Point defects in crystals that contain yttrium: maximum shift of a host atom, maximum atomic spin moment and maximum gap near the Fermi level

For 10 point defects in crystals that contain yttrium, maximum shift of a host atom, maximum atomic spin moment and maximum gap near the Fermi level were computed with VASP 6.6.1 at the r2SCAN level and are collected below.

```
crystal    crystal structure                                      defect  max. shift of a host atom (Å)  max. spin moment of an atom (μB)  max. gap near the Fermi level (eV)
YNbO4                   P2_1                Nb vacancy, cell of 23 atoms                           1.61                              0.56                                 1.8
YSc2InN4              I4/mmm                 Y vacancy, cell of 31 atoms                           0.09                              0.33                                 0.7
YScTa2O8                  P2            H interstitial, cell of 25 atoms                           0.31                              0.33                                 3.7
LuYTa2O8                  C2           Ta interstitial, cell of 25 atoms                           0.30                              0.32                                 2.7
YTaSi2O8                 I-4  Si vacancy (site 1 of 2), cell of 23 atoms                           0.25                              0.67                                 2.2
YScO3                 P2_1/m                 Y vacancy, cell of 29 atoms                           1.16                              0.41                                 2.9
YScInN3                 P3m1                 Y vacancy, cell of 23 atoms                           0.15                              0.34                                 1.4
YScAlInN4               P2/m                Sc vacancy, cell of 31 atoms                           0.14                              0.32                                 1.5
Y2Sc3InN6               C2/m  Sc vacancy (site 1 of 2), cell of 23 atoms                           0.17                              0.33                                 1.0
YV2InO8                  I-4   O vacancy (3-fold site), cell of 23 atoms                           0.46                              1.21                                 1.6
```

We find the smallest maximum shift of a host atom for the Y vacancy in YSc2InN4, 0.09 Å, and the largest for the Nb vacancy in YNbO4, 1.61 Å. Where the maximum shift of a host atom is larger, the maximum gap near the Fermi level is usually larger too. This does not hold for the Nb vacancy in YNbO4 and the H interstitial in YScTa2O8: the Nb vacancy in YNbO4 has the larger maximum shift of a host atom (1.61 Å against 0.31 Å), but its maximum gap near the Fermi level is smaller (1.8 eV against 3.7 eV). The Sc vacancy in Y2Sc3InN6 and the Sc vacancy in YScAlInN4 also deviate from this trend. Although the Sc vacancy in Y2Sc3InN6 has the larger maximum shift of a host atom (0.17 Å against 0.14 Å for the Sc vacancy in YScAlInN4), its maximum gap near the Fermi level is smaller, at 1.0 eV compared with 1.5 eV. The 6 crystals that contain oxygen have a mean maximum shift of a host atom of 0.68 Å, the others 0.14 Å.